Set: 9 crystals of four elements. Quantities: minimum direct gap, effective electron mass, density and formation energy. Source: r2SCAN calculations in VASP.

```
crystal               minimum direct gap (eV)  electron mass (mₑ)  density (g/cm³)  formation energy (eV/atom)
ZrSnPb2O6 (Fm-3m)                        3.03                 0.3            8.556                       -2.17
ScAlCd4O7 (P6_3/mmc)                     0.91                 0.2            5.814                       -2.03
Sc2Cd3SnO8 (Cm)                          1.65                 0.3            5.726                       -2.20
YScGaN3 (Imm2)                           2.03                 0.4            5.668                       -1.35
Y2AlGaO6 (R3)                            4.38                 0.4            5.259                       -3.16
Sc3Ga3In2N8 (Pm)                         1.70                 0.2            5.255                       -0.94
Mg2Hg2SeS3 (P3m1)                        0.89                 0.1            5.141                       -0.87
Y3Sc2BN6 (P2/m)                          0.71                 0.3            4.927                       -1.26
Li2MgSnS4 (Pc)                           3.08                 0.5            2.660                       -1.24
```

A larger minimum direct gap usually goes with a larger effective electron mass in this table. The trend fails for Sc3Ga3In2N8 against Y3Sc2BN6. Minimum direct gap: 1.70 eV and 0.71 eV. Effective electron mass: 0.2 mₑ and 0.3 mₑ. The effective electron mass of Sc3Ga3In2N8 is smaller despite the larger minimum direct gap.

Top of the range in minimum direct gap: Y2AlGaO6, 4.38 eV. Bottom: Y3Sc2BN6, 0.71 eV. ZrSnPb2O6 and Li2MgSnS4 nearly match in minimum direct gap (3.03 eV, 3.08 eV). In effective electron mass they are well apart (0.3 mₑ, 0.5 mₑ). Among the 5 crystals that contain scandium, the mean minimum direct gap is 1.40 eV. Among the others it is 2.84 eV.

Whether each crystal can be made is not known from these calculations. Some are paper structures only.